We ran HSE06 calculations in the unnamed code on 10 single layers, and the table shows the resulting ionisation energy, maximum atomic spin moment, band gap and electron affinity. Structure relaxation was done separately with PBEsol before the calculations shown here.

```
crystal     ionisation energy (eV)  max. spin moment of an atom (μB)  band gap (eV)  electron affinity (eV)
CdNiCl4                      8.376                              1.68            4.4                     3.9
MnPO3                        8.187                              4.33            4.4                     3.8
MgNiCl4                      8.354                              1.67            4.4                     3.9
NiPO3                        8.499                              1.72            4.1                     4.4
NiHgCl4                      8.177                              1.67            3.8                     4.4
MnNiCl4                      7.523                              4.45            3.5                     4.0
CrClO                        7.532                              2.46            3.5                     4.1
CrBrO                        6.948                              2.47            3.0                     3.9
CuCl2                        7.886                              0.65            2.5                     5.4
Li3Ga2FeS6                   7.394                              3.78            2.2                     5.2
```

The ionisation energy ranges from 6.948 eV for CrBrO up to 8.499 eV for NiPO3. There is a general tendency for the band gap to be larger in crystals whose ionisation energy is higher, with some exceptions.

One exception to this is NiPO3, which has a higher ionisation energy than MnPO3 (8.499 eV against 8.187 eV), yet its band gap of 4.1 eV is smaller than the 4.4 eV of MnPO3. CuCl2 and MnNiCl4 also go against the tendency. The ionisation energy of CuCl2 is higher at 7.886 eV, compared with 7.523 eV for MnNiCl4, but its band gap is smaller, 2.5 eV against 3.5 eV. Splitting the table helps here: the 5 crystals that contain nickel reach a mean ionisation energy of 8.186 eV, and the remaining ones 7.589 eV.